This entry collects density and volume per atom for 14 crystals of two elements. The values come from rigid-ion Morse calculations carried out in LAMMPS. The mean atomic mass given for each crystal follows from its formula alone.

```
crystal,structure,density (g/cm³),mean atomic mass (u),volume per atom (Å³)
SiO2,Pccn,2.435,20.0,13.655
SiO2,I4/mmm,1.884,20.0,17.650
SiO2,rutile,3.981,20.0,8.353
MgO,R-3m,3.484,20.2,9.604
Sc2O3,R3m,3.620,27.6,12.653
GeO2,Pbca,5.977,34.9,9.690
GeO2,P6_422,3.388,34.9,17.091
MnO,rock salt,5.383,35.5,10.942
NiO,zinc blende,5.220,37.3,11.881
NiO,Cmcm,6.732,37.3,9.212
ZrO2,C2/m,4.528,41.1,15.062
ZrO2,Pbcn,5.400,41.1,12.630
SrO,CsCl type,5.782,51.8,14.879
Gd2O3,P6/mmm,6.113,72.5,19.695
```

In terms of density, NiO (Cmcm) comes top with 6.732 g/cm³ and SiO2 (I4/mmm) bottom with 1.884 g/cm³. Where the mean atomic mass is higher, the density is usually higher too, although the relation is not strict. The tendency does not hold for ZrO2 (C2/m) and GeO2 (Pbca). Although ZrO2 (C2/m) has a higher mean atomic mass (41.1 u, against 34.9 u for GeO2 (Pbca)), its density of 4.528 g/cm³ is lower than the 5.977 g/cm³ of GeO2 (Pbca). More room per atom, 15.062 Å³ against 9.690 Å³, explains why ZrO2 (C2/m) is less dense than GeO2 (Pbca) although its atoms are heavier. Density being mean atomic mass divided by volume per atom, the volume wins out here. Another exception is GeO2 (P6_422), whose mean atomic mass of 34.9 u is higher than the 20.0 u of SiO2 (rutile), while its density of 3.388 g/cm³ is nonetheless lower than that of SiO2 (rutile), which is 3.981 g/cm³. Although the atoms of GeO2 (P6_422) are heavier, it is the less dense of the two, because they take up more room: 17.091 Å³ per atom against 8.353 Å³ for SiO2 (rutile). Density is mean atomic mass divided by volume per atom, so the larger volume more than offsets the extra mass. Splitting the table, the 3 crystals that contain silicon give a mean density of 2.767 g/cm³, while the others give 5.057 g/cm³. A similar mean atomic mass does not guarantee a similar density: GeO2 (P6_422) and MnO have a mean atomic mass of 34.9 u and 35.5 u, but a density of 3.388 g/cm³ and 5.383 g/cm³.